For 7 point defects in crystals that contain platinum, the density of states near the Fermi level, distance to the site's neighbours and change in volume per atom were calculated with PBE, using VASP 6.6.1. The results are gathered in the table below.

| crystal | crystal structure | defect | DOS within 0.4 eV of the Fermi level (states/eV per atom) | mean distance to neighbours (Å) | change in volume (%) |
|---|---|---|---|---|---|
| AlCuPt2 | P4/mmm | 12.5% Ag | 0.224 | 2.780 | 1.3 |
| Ni3PtSi4 | P4mm | 16.7% Co | 0.227 | 2.523 | -0.8 |
| Pt3Bi2S2 | I2_13 | Br-doped, cell of 28 atoms | 0.263 | 2.561 | 1.6 |
| LiPt2 | cubic Laves | Cd-doped, cell of 24 atoms | 0.391 | 3.144 | 0.7 |
| Al4Ni3Pt | P4/mmm | 8.33% Ag | 0.396 | 2.601 | 2.3 |
| LiPt7 | Fm-3m | Ni-doped, cell of 32 atoms | 1.048 | 2.737 | -0.9 |
| Ni3Pt | Cu3Au type | 25% Ag | 1.470 | 2.615 | 0.8 |

The change in volume per atom of Al4Ni3Pt with 8.33% Ag, 2.3 %, is the largest in the table, while that of Ni-doped LiPt7, -0.9 %, is the smallest. For these crystals the distance to the site's neighbours does not follow the change in volume per atom in any clear way.